This table contains 11 point defects in crystals that contain calcium. Their maximum atomic spin moment and gap between filled and empty levels were computed with PBE in VASP.

| crystal | crystal structure | defect | max. spin moment of an atom (μB) | gap between filled and empty levels (eV) |
|---|---|---|---|---|
| CaMnF4 | I4/mcm | Ba-doped, cell of 24 atoms | 4.6 | 2.214 |
| CaMnO3 | Pnma | 4.17% N | 2.7 | 0.100 |
| CaLa2RuO6 | R-3 | Fe-doped, cell of 40 atoms | 1.6 | 0.113 |
| CaAlF5 | C2/c | Ge-doped, cell of 28 atoms | 0.4 | 0.157 |
| CaV2O6 | C2/m | 25% Mo | 0.4 | 0.026 |
| Rb2CaSnCl6 | R3 | Rb vacancy (site 1 of 2), cell of 29 atoms | 0.3 | 0.229 |
| SrCaW2O8 | I-4 | V-doped, cell of 24 atoms | 0.2 | 0.000 |
| Ca3BAsO3 | P6_3/mmc | Ca vacancy (6-fold site), cell of 47 atoms | 0.2 | 0.000 |
| Ca2SiCO6 | R32 | 25% Na | 0.2 | 0.000 |
| CaPtB2O6 | R-3 | Sb-doped, cell of 40 atoms | 0.2 | 0.000 |
| CaCu2O2 | I4_1/amd | 12.5% N | 0.2 | 0.000 |

Crystals that contain oxygen, 8 in number, average 0.030 eV in gap between filled and empty levels, while the remaining crystals average 0.867 eV. A larger gap between filled and empty levels is in general accompanied by a larger maximum atomic spin moment. One departure is seen for the Rb vacancy in Rb2CaSnCl6, whose gap between filled and empty levels of 0.229 eV is larger than the 0.100 eV of CaMnO3 with 4.17% N, while its maximum atomic spin moment of 0.3 μB is smaller than the 2.7 μB of CaMnO3 with 4.17% N.